**Bulk modulus, formation energy, maximum zone-centre phonon frequency without LO shift and mean nearest-neighbour distance of crystals of space group Pm that contain selenium, calculated values**

The table below gives the bulk modulus, formation energy, maximum zone-centre phonon frequency without LO shift and mean nearest-neighbour distance of 12 crystals of space group Pm that contain selenium, as calculated with PET-MAD-S 1.6+D3(BJ) in UPET.

| crystal | bulk modulus (GPa) | formation energy (eV/atom) | max. phonon at Γ, no LO shift (cm⁻¹) | mean nearest-neighbour distance (Å) |
|---|---|---|---|---|
| Bi3SbTe3Se3 | 32 | −0.31 | 180.7 | 2.9271 |
| BiSb3Te3Se3 | 30 | −0.27 | 184.3 | 2.9017 |
| BiSb3Te2Se4 | 34 | −0.25 | 202.2 | 2.8353 |
| Ga2In2TeSe3 | 27 | −0.59 | 258.6 | 2.5343 |
| In4Te2SeS | 28 | −0.56 | 258.9 | 2.7007 |
| Bi4Se3SI4 | 19 | −0.63 | 284.4 | 2.8680 |
| In8Te2Se3S3 | 27 | −0.64 | 291.8 | 2.6057 |
| ZnHg3SeS3 | 59 | −0.43 | 297.3 | 2.4527 |
| MgZn2CdSe4 | 56 | −0.97 | 303.9 | 2.4765 |
| Zr3SnSe6S2 | 34 | −1.34 | 317.2 | 2.6246 |
| GeSnSe3S | 39 | −0.32 | 326.1 | 2.5723 |
| ZrPtSe2S2 | 36 | −1.02 | 350.9 | 2.4791 |

Of the crystals in the table, BiSb3Te2Se4 has the highest formation energy, at −0.25 eV/atom, and Zr3SnSe6S2 the lowest, at −1.34 eV/atom. Taken as a whole, the table shows a lower formation energy for crystals whose maximum zone-centre phonon frequency without LO shift is higher. Compare GeSnSe3S and Bi4Se3SI4: the maximum zone-centre phonon frequency without LO shift is higher for GeSnSe3S (326.1 cm⁻¹ against 284.4 cm⁻¹), whereas the formation energy of GeSnSe3S is higher (−0.32 eV/atom against −0.63 eV/atom). This does not follow the tendency. Of the crystals listed, 3 contain antimony. Their mean formation energy is −0.28 eV/atom, compared with −0.72 eV/atom for the others.